# Point defects in crystals that contain arsenic: outward shift of the neighbours and maximum shift of a host atom

For 11 point defects in crystals that contain arsenic I calculated the outward shift of the neighbours and maximum shift of a host atom with r2SCAN, running the calculations in VASP. The table lists the results.

```
crystal	crystal structure	defect	mean outward shift of neighbours (Å)	max. shift of a host atom (Å)
Ga3BAs4	P3m1	B vacancy, cell of 31 atoms	0.1	0.40
Ga2In4As3P3	Cm	Ga-on-As antisite (next to 3 Ga and 1 In), cell of 24 atoms	0.0	0.08
KZn4As3	P4/mmm	Zn-on-As antisite (8-fold site), cell of 32 atoms	-0.1	0.14
AlIn2As2P	Imm2	In vacancy, cell of 29 atoms	-0.2	0.38
Al3Ga2As5	R3m	Al vacancy (site 2 of 3), cell of 29 atoms	-0.2	0.18
MoAs	P6_3/mmc	Mo vacancy (site 1 of 2), cell of 31 atoms	-0.1	0.07
Al6As5P	Pm	Al vacancy (site 2 of 6), cell of 23 atoms	0.0	0.24
Pd2As	P-62m	As vacancy (site 2 of 2), cell of 26 atoms	-0.1	0.22
Al3Ga5As8	Cm	Ga vacancy (site 4 of 5), cell of 31 atoms	-0.1	0.20
Ta2Nb2AsP3	Cm	P vacancy (site 3 of 3), cell of 23 atoms	0.0	0.07
AlAs	zinc blende	Al vacancy, cell of 53 atoms	0.0	0.04
```

The outward shift of the neighbours and the maximum shift of a host atom do not follow each other in any clear way here. Of all the crystals here, the B vacancy in Ga3BAs4 has the largest maximum shift of a host atom (0.40 Å) and the Al vacancy in AlAs the smallest maximum shift of a host atom (0.04 Å).